For 12 films with (0001) faces, the mean nearest-neighbour distance, surface energy, electron affinity and minimum direct gap were calculated with PBEsol, using VASP 6.6.1. The results are given in the table below.

<table>
<tr><th>crystal</th><th>crystal structure</th><th>film</th><th>mean nearest-neighbour distance (Å)</th><th>surface energy (J/m²)</th><th>electron affinity (eV)</th><th>minimum direct gap (eV)</th></tr>
<tr><td>SiO2(0001)</td><td>P3_221</td><td>10.9 Å</td><td>1.599</td><td>2.41</td><td>4.7</td><td>3.8</td></tr>
<tr><td>Al2O3(0001)</td><td>P3_121</td><td>11.0 Å</td><td>1.716</td><td>1.50</td><td>3.5</td><td>3.6</td></tr>
<tr><td>GeO2(0001)</td><td>P3_121</td><td>9.5 Å</td><td>1.743</td><td>0.65</td><td>4.7</td><td>3.6</td></tr>
<tr><td>AlCoO3(0001)</td><td>R-3</td><td>4.3 Å</td><td>1.761</td><td>1.88</td><td>3.0</td><td>0.9</td></tr>
<tr><td>InCu3O2(0001)</td><td>R-3m</td><td>13.0 Å</td><td>1.931</td><td>0.09</td><td>4.0</td><td>0.3</td></tr>
<tr><td>Sc2O3(0001)</td><td>R-3c</td><td>9.4 Å</td><td>2.022</td><td>1.32</td><td>4.0</td><td>4.2</td></tr>
<tr><td>Sr3GaN3(0001)</td><td>P6_3/m</td><td>5.4 Å</td><td>2.184</td><td>0.55</td><td>2.6</td><td>0.9</td></tr>
<tr><td>Y2O3(0001)</td><td>P-3m1</td><td>5.9 Å</td><td>2.265</td><td>0.87</td><td>2.5</td><td>4.1</td></tr>
<tr><td>TlMo3Te3(0001)</td><td>P6_3/m</td><td>9.1 Å</td><td>2.760</td><td>0.91</td><td>4.4</td><td>0.2</td></tr>
<tr><td>LaCl3(0001)</td><td>P6_3/m</td><td>8.6 Å</td><td>2.780</td><td>0.37</td><td>3.1</td><td>4.0</td></tr>
<tr><td>Na3Sb(0001)</td><td>P6_3/mmc</td><td>14.2 Å</td><td>3.091</td><td>0.28</td><td>2.3</td><td>0.5</td></tr>
<tr><td>RbSn3(0001)</td><td>P6_3/mmc</td><td>5.4 Å</td><td>3.237</td><td>0.26</td><td>3.0</td><td>0.5</td></tr>
</table>

The mean nearest-neighbour distance broadly runs against the surface energy: where the surface energy is higher, the mean nearest-neighbour distance is mostly smaller. One exception concerns TlMo3Te3(0001) and InCu3O2(0001). The surface energy is higher for TlMo3Te3(0001) (0.91 J/m²) than for InCu3O2(0001) (0.09 J/m²), while the mean nearest-neighbour distance of TlMo3Te3(0001), at 2.760 Å, is larger than that of InCu3O2(0001), at 1.931 Å. The mean nearest-neighbour distance ranges from 1.599 Å for SiO2(0001) to 3.237 Å for RbSn3(0001).